**Crystals of three elements: effective hole mass, band gap and effective electron mass**

With PBEsol in GPAW with local orbitals, we calculate the effective hole mass, band gap and effective electron mass of 12 crystals of three elements and list them below. We obtain the mean atomic mass from the formula alone, not from the calculations.

```
crystal   structure  mean atomic mass (u)  hole mass (mₑ)  band gap (eV)  electron mass (mₑ)
SiGeO4         C2/c                  27.5           1.877          4.099                0.80
Al6Sb5As         Cm                  70.5           0.186          0.933                0.12
ZnCdTe2       P-4m2                 108.2           0.162          0.871                0.07
SnTeO4         Cmmm                  51.7           0.576          0.535                0.42
CuBTe2        I-42d                  82.4           0.229          1.216                0.43
Al2AsP          R3m                  40.0           0.277          1.279                0.31
GeC3O8           C2                  19.7           2.025          4.146                0.90
Zn5SeS4          Cm                  53.4           0.351          1.819                0.15
CoSbS         P2_13                  70.9           0.499          0.548                6.81
InCuCl4        R-3m                  53.4           3.212          0.373                0.65
In4AsP3       I-42m                  78.4           0.074          0.353                0.03
HfSi3O8        C2/m                  32.6           1.538          3.144                0.84
```

Crystals with a larger effective electron mass mostly have a larger effective hole mass as well. CoSbS and InCuCl4 break the tendency. The effective electron mass is larger for CoSbS (6.81 mₑ, against 0.65 mₑ), while the effective hole mass is smaller for CoSbS (0.499 mₑ, against 3.212 mₑ).

The 3 crystals that contain arsenic have a mean effective hole mass of 0.179 mₑ, while the others average 1.163 mₑ. InCuCl4 has the largest effective hole mass in the table, 3.212 mₑ, and In4AsP3 has the smallest effective hole mass, 0.074 mₑ.